Computed mean nearest-neighbour distance, work function and density of states near the Fermi level for films with (110) faces

Here we look at 10 films with (110) faces. For each one, the mean nearest-neighbour distance, work function and density of states near the Fermi level were computed with PBE, using VASP, and the results are collected in the table.

```json
[
  {"crystal": "Li(110)", "crystal structure": "–", "film": "7 Å, Li at the surface", "mean nearest-neighbour distance (Å)": 2.890, "work function (eV)": 3.343, "DOS within 0.2 eV of the Fermi level (states/eV per atom)": 0.53},
  {"crystal": "ScHfCo2(110)", "crystal structure": "Heusler", "film": "6.7 Å", "mean nearest-neighbour distance (Å)": 2.618, "work function (eV)": 3.987, "DOS within 0.2 eV of the Fermi level (states/eV per atom)": 0.80},
  {"crystal": "Nb3Ag2(110)", "crystal structure": "–", "film": "12 Å, Ag at the surface", "mean nearest-neighbour distance (Å)": 2.839, "work function (eV)": 4.040, "DOS within 0.2 eV of the Fermi level (states/eV per atom)": 0.98},
  {"crystal": "MgNiBi(110)", "crystal structure": "half-Heusler", "film": "8.9 Å", "mean nearest-neighbour distance (Å)": 2.625, "work function (eV)": 4.148, "DOS within 0.2 eV of the Fermi level (states/eV per atom)": 0.69},
  {"crystal": "Co2Pd7(110)", "crystal structure": "–", "film": "12 Å, Co at the surface", "mean nearest-neighbour distance (Å)": 2.592, "work function (eV)": 4.235, "DOS within 0.2 eV of the Fermi level (states/eV per atom)": 1.60},
  {"crystal": "GaSb(110)", "crystal structure": "P4/mmm", "film": "11.6 Å", "mean nearest-neighbour distance (Å)": 2.841, "work function (eV)": 4.345, "DOS within 0.2 eV of the Fermi level (states/eV per atom)": 0.46},
  {"crystal": "FeCu3(110)", "crystal structure": "P4/mmm", "film": "7.2 Å", "mean nearest-neighbour distance (Å)": 2.498, "work function (eV)": 4.421, "DOS within 0.2 eV of the Fermi level (states/eV per atom)": 0.62},
  {"crystal": "TiTaCoRu(110)", "crystal structure": "P4mm", "film": "8.7 Å", "mean nearest-neighbour distance (Å)": 2.562, "work function (eV)": 4.437, "DOS within 0.2 eV of the Fermi level (states/eV per atom)": 0.84},
  {"crystal": "IrMo(110)", "crystal structure": "Pmma", "film": "5.9 Å", "mean nearest-neighbour distance (Å)": 2.571, "work function (eV)": 4.514, "DOS within 0.2 eV of the Fermi level (states/eV per atom)": 1.05},
  {"crystal": "Fe4Ni3(110)", "crystal structure": "C2/m", "film": "7.9 Å", "mean nearest-neighbour distance (Å)": 2.381, "work function (eV)": 4.631, "DOS within 0.2 eV of the Fermi level (states/eV per atom)": 1.06}
]
```

For mean nearest-neighbour distance, the table runs from 2.381 Å for Fe4Ni3(110) up to 2.890 Å for Li(110). Sort the rows by work function and the mean nearest-neighbour distance mostly drops as you go, so a larger work function usually means a smaller mean nearest-neighbour distance. Not every pair follows this rule. GaSb(110) has a larger work function than ScHfCo2(110) (4.345 eV against 3.987 eV), yet its mean nearest-neighbour distance is larger: 2.841 Å against 2.618 Å.